### Lattice parameter a and minimum direct gap in crystals of space group I-4 that contain oxygen

Calculated with r2SCAN in GPAW: lattice parameter a and minimum direct gap of 15 crystals of space group I-4 that contain oxygen.

```
crystal,a (Å),minimum direct gap (eV)
BaZrHfPbO6,5.86,3.9
BaCaZrHfO6,5.76,4.4
KLaZrHfO6,5.73,4.4
NaLaZrHfO6,5.69,4.4
NaLaHfSnO6,5.65,4.9
TiSiO4,5.60,4.8
GeSnO4,5.38,3.7
SnSiO4,5.25,4.3
AlAsO4,5.08,5.3
Zr2HfTiO8,5.03,4.0
AlPO4,4.98,6.5
SiGeO4,4.96,5.6
BeSO4,4.50,8.0
BAsO4,4.49,5.8
BPO4,4.35,8.5
```

Of all entries, BaZrHfPbO6 shows the largest lattice parameter a (5.86 Å) and BPO4 the smallest (4.35 Å). Mostly, the minimum direct gap is smaller in crystals whose lattice parameter a is larger. The tendency does not always hold. For BaCaZrHfO6, the lattice parameter a is larger than for GeSnO4 (5.76 Å against 5.38 Å), and still its minimum direct gap is larger (4.4 eV against 3.7 eV). Also against the tendency: NaLaHfSnO6 has a larger lattice parameter a than Zr2HfTiO8 (5.65 Å and 5.03 Å), while its minimum direct gap is larger (4.9 eV and 4.0 eV). Compare Zr2HfTiO8 (lattice parameter a 5.03 Å, minimum direct gap 4.0 eV) with AlPO4 (lattice parameter a 4.98 Å, minimum direct gap 6.5 eV). Close in the first, clearly apart in the second. Of the crystals listed, 6 contain hafnium. For them the lattice parameter a averages 5.62 Å. The remaining crystals average 4.95 Å.

Such calculations leave open whether all of these crystals can be made. Some of them exist only on paper.